Calculated defect formation energy and maximum shift of a host atom of oxygen interstitials

Listed: defect formation energy and maximum shift of a host atom of 14 oxygen interstitials, computed with MACE-MPA-0 in MACE.

```
crystal	crystal structure	defect	defect formation energy (eV)	max. shift of a host atom (Å)
Ga2O3	R-3c	O interstitial, cell of 41 atoms	6.22	0.730
Ir	fcc	O interstitial, cell of 28 atoms	3.77	0.148
Si3Ge3N8	Imm2	O interstitial, cell of 29 atoms	2.41	0.509
RuTe2	Pa-3	O interstitial, cell of 25 atoms	1.27	0.466
SrAl4O7	C2/c	O interstitial, cell of 25 atoms	0.91	0.911
ZrHfTi4N6	C2/m	O interstitial, cell of 25 atoms	0.77	0.242
YSc2AlN4	R3m	O interstitial, cell of 33 atoms	0.74	0.384
Cu3Pt	Cu3Au type	O interstitial, cell of 33 atoms	0.17	0.146
TiSi	Pnma	O interstitial, cell of 33 atoms	-1.74	0.213
Al3Pd2	P-3m1	O interstitial, cell of 31 atoms	-1.83	0.322
LiAg2	CdI2 type	O interstitial, cell of 28 atoms	-2.64	0.609
Na3Sb	P6_3/mmc	O interstitial, cell of 25 atoms	-2.65	1.213
Zr4Ru2N	Fd-3m	O interstitial, cell of 29 atoms	-4.41	0.067
BaSrAl7Ge	P4mm	O interstitial, cell of 31 atoms	-4.51	0.298
```

No consistent trend links the maximum shift of a host atom to the defect formation energy across these crystals.